## Elastic constant C13, density and volume per atom of crystals that contain nitrogen

The table lists the elastic constant C13, density and volume per atom of 14 crystals that contain nitrogen. All values were calculated with PET-OMAD-S in UPET.

\begin{tabular}{lrrrr}
\hline
crystal & structure & C13 (GPa) & density (g/cm³) & volume per atom (Å³) \\
\hline
RbN2 & I4/mmm & -1.0 & 2.89 & 21.7 \\
Ni2HN & P-4m2 & 140.6 & 6.89 & 8.0 \\
HfV2CN2 & P3m1 & 181.6 & 9.23 & 9.6 \\
TaW2N3 & P-6m2 & 253.7 & 15.89 & 10.3 \\
TaWCN & P31m & 181.0 & 15.42 & 10.5 \\
TaNb5N6 & P-62m & 181.9 & 9.66 & 10.4 \\
ZnSiN2 & R-3m & 113.2 & 5.93 & 8.5 \\
VN & WC type & 128.4 & 6.47 & 8.3 \\
Au4NCl & I-4m2 & 90.6 & 13.10 & 17.7 \\
MoSiN2 & P4/mmm & 156.4 & 6.60 & 9.6 \\
ScAlB2N4 & R3m & 106.5 & 3.50 & 8.9 \\
Al3GaIn4N8 & P3m1 & 95.0 & 5.74 & 13.0 \\
VMo3N4 & P-6m2 & 232.2 & 8.62 & 9.5 \\
TiMoCN & P4/mmm & 108.9 & 7.19 & 9.8 \\
\hline
\end{tabular}

TaW2N3 has the highest elastic constant C13 in the table, at 253.7 GPa. RbN2 has the lowest, at −1.0 GPa. Crystals with a higher density mostly have a higher elastic constant C13 as well. Au4NCl and MoSiN2 go against this tendency. The density of Au4NCl is higher, at 13.10 g/cm³ against 6.60 g/cm³. Yet its elastic constant C13 is lower, at 90.6 GPa against 156.4 GPa. Of the crystals in the table, 3 contain tantalum. For these, the elastic constant C13 averages 205.5 GPa. For the rest, it averages 122.9 GPa.